Minimum direct gap, density and lattice parameter a of crystals of space group R3c

Below you'll find minimum direct gap, density and lattice parameter a for 8 crystals of space group R3c. These are calculated values. I used the unnamed code with r2SCAN+D3(BJ).

<table>
<tr><th>crystal</th><th>minimum direct gap (eV)</th><th>density (g/cm³)</th><th>a (Å)</th></tr>
<tr><td>ScAlO3</td><td>5.408</td><td>4.127</td><td>5.055</td></tr>
<tr><td>LiTaO3</td><td>4.422</td><td>7.544</td><td>5.113</td></tr>
<tr><td>MgTiO3</td><td>4.071</td><td>3.960</td><td>5.053</td></tr>
<tr><td>InBiO3</td><td>3.714</td><td>8.648</td><td>5.843</td></tr>
<tr><td>CaTiO3</td><td>3.269</td><td>4.033</td><td>5.407</td></tr>
<tr><td>CdTiO3</td><td>3.054</td><td>6.195</td><td>5.341</td></tr>
<tr><td>SrTiO3</td><td>2.452</td><td>5.153</td><td>5.511</td></tr>
<tr><td>GaInS3</td><td>1.103</td><td>4.685</td><td>6.359</td></tr>
</table>

The lattice parameter a ranges from 5.053 Å for MgTiO3 to 6.359 Å for GaInS3. Crystals with a larger minimum direct gap mostly have a smaller lattice parameter a. It's a tendency, not a rule.

It doesn't hold for every pair. InBiO3 has a minimum direct gap of 3.714 eV and CdTiO3 one of 3.054 eV. Still, the lattice parameter a of InBiO3 (5.843 Å) is larger than that of CdTiO3 (5.341 Å). The series MgTiO3 5.053 Å, CaTiO3 5.407 Å, SrTiO3 5.511 Å changes just one element, down a group. The lattice parameter a goes up each time.